16 crystals of two elements listed. Their mean nearest-neighbour distance and density of states near the Fermi level were calculated with PBEsol, run in Quantum ESPRESSO.

```
crystal     structure  mean nearest-neighbour distance (Å)  DOS within 0.2 eV of the Fermi level (states/eV per atom)
La2Co3           Cmce                               2.5757                                                      0.957
ZrS            P4/nmm                               2.5900                                                      0.589
Au2Br3           R-3c                               2.7324                                                      0.823
CaSi2       CdI2 type                               2.5856                                                      0.203
NiHg4           Im-3m                               2.6057                                                      0.252
Ag3Bi      Cu3Au type                               3.0283                                                      0.293
CrN         NiAs type                               1.9982                                                      0.711
Sn2Pb    antifluorite                               3.1687                                                      0.422
PtGe         wurtzite                               2.4530                                                      0.412
RhO2         fluorite                               2.1020                                                      0.463
MgN2           I4/mmm                               1.5503                                                      0.509
BaPb             Cmcm                               3.3676                                                      0.423
LaGe             Pnma                               2.8963                                                      0.856
VP2            P6/mmm                               2.4379                                                      0.832
Nb2W3            C2/m                               2.7283                                                      0.494
RuAs         wurtzite                               2.3433                                                      0.568
```

La2Co3 has the highest density of states near the Fermi level in the table, 0.957 states/eV per atom. CaSi2 has the lowest, 0.203 states/eV per atom. Sorting by mean nearest-neighbour distance says little about density of states near the Fermi level here. ZrS and CaSi2 have nearly the same mean nearest-neighbour distance (2.5900 Å and 2.5856 Å). Their densities of states near the Fermi level differ clearly: 0.589 states/eV per atom and 0.203 states/eV per atom.